The table below covers 14 point defects in crystals that contain tantalum. For each one it gives the distance to the site's neighbours and change in volume per atom as I computed them with r2SCAN+D3(BJ) in VASP.

| crystal | crystal structure | defect | mean distance to neighbours (Å) | change in volume (%) |
|---|---|---|---|---|
| TaMo3Se8 | P-6m2 | 3.12% Bi | 2.8777 | 0.7 |
| Ta2Se3S | P3m1 | I-doped, cell of 24 atoms | 2.8610 | 2.3 |
| HfTaTeSe3 | Pm | 25% Y | 2.7718 | 2.5 |
| HfTaTe2S2 | P3m1 | 25% Br | 2.7412 | −2.1 |
| TaSe2 | P6_3/mmc | Sc-doped, cell of 24 atoms | 2.6643 | 2.1 |
| TaReMo2S8 | Pmm2 | Br-doped, cell of 24 atoms | 2.6141 | 1.6 |
| TaWS4 | P-3m1 | 4.17% As | 2.5999 | 0.5 |
| Ta2Mo2Se7S | P3m1 | 4.76% As | 2.5223 | −0.2 |
| TaMoSeS3 | P3m1 | 8.33% As | 2.5179 | 0.3 |
| Ta2WMoS8 | Pmm2 | 12.5% Cl | 2.5085 | −0.3 |
| TaS2 | R3m | 12.5% Nb | 2.4747 | 0.0 |
| Ta3MoSe8 | Cm | 6.25% P | 2.4322 | −0.4 |
| TaWTe2Se2 | P3m1 | S-doped, cell of 24 atoms | 2.4317 | −1.4 |
| TaMoTeS3 | P3m1 | N-doped, cell of 24 atoms | 2.0303 | −1.1 |

Of all the entries, HfTaTeSe3 with 25% Y comes out with the largest change in volume per atom (2.5 %), while the smallest change in volume per atom belongs to HfTaTe2S2 with 25% Br (−2.1 %). I see a tendency for a larger distance to the site's neighbours to come with a larger change in volume per atom, with a few entries that don't follow it.

It doesn't hold for every pair. For HfTaTe2S2 with 25% Br I get a distance to the site's neighbours of 2.7412 Å and a change in volume per atom of −2.1 %, for TaS2 with 12.5% Nb a distance to the site's neighbours of 2.4747 Å and a change in volume per atom of 0.0 %, so HfTaTe2S2 with 25% Br has the larger distance to the site's neighbours but its change in volume per atom is smaller. HfTaTeSe3 with 25% Y and HfTaTe2S2 with 25% Br are a good example that a similar distance to the site's neighbours doesn't mean a similar change in volume per atom. The distance to the site's neighbours values are 2.7718 Å and 2.7412 Å, the change in volume per atom values 2.5 % and −2.1 %.